Product of resistivity and mean free path, Drude plasma energy, Fermi velocity and transverse speed of sound of crystals of three elements from calculation

The table below lists the product of resistivity and mean free path, Drude plasma energy, Fermi velocity and transverse speed of sound of 7 crystals of three elements, all of which were calculated with r2SCAN in the unnamed plane-wave code.

| crystal | structure | resistivity × mean free path (×10⁻¹⁶ Ω m²) | Drude plasma energy (eV) | mean Fermi velocity (×10⁵ m/s) | transverse speed of sound (km/s) |
|---|---|---|---|---|---|
| NiCu2Pt | I4/mmm | 7.42 | 6.0 | 3.6 | 2.1 |
| InCuAg | half-Heusler | 7.99 | 8.8 | 12.1 | 1.3 |
| AlCuIr2 | P3m1 | 9.97 | 4.9 | 2.9 | 2.9 |
| TiTaW2 | P4/mmm | 4.80 | 7.9 | 4.9 | 2.1 |
| PtWGe2 | Heusler | 15.56 | 5.1 | 7.2 | 2.2 |
| Cu2RuMo | P4/mmm | 7.52 | 6.0 | 3.6 | 2.7 |
| Ag2RhIr | P3m1 | 8.08 | 5.8 | 4.1 | 2.2 |

The calculated transverse speed of sound reaches its largest value for AlCuIr2, namely 2.9 km/s, and its smallest for InCuAg, namely 1.3 km/s. A general tendency emerges from the data, in that a lower transverse speed of sound is usually found in crystals with a higher Drude plasma energy. One pair that departs from this trend is Cu2RuMo and PtWGe2. Although the Drude plasma energy of Cu2RuMo is higher (6.0 eV compared with 5.1 eV), its transverse speed of sound of 2.7 km/s is higher than the 2.2 km/s found for PtWGe2.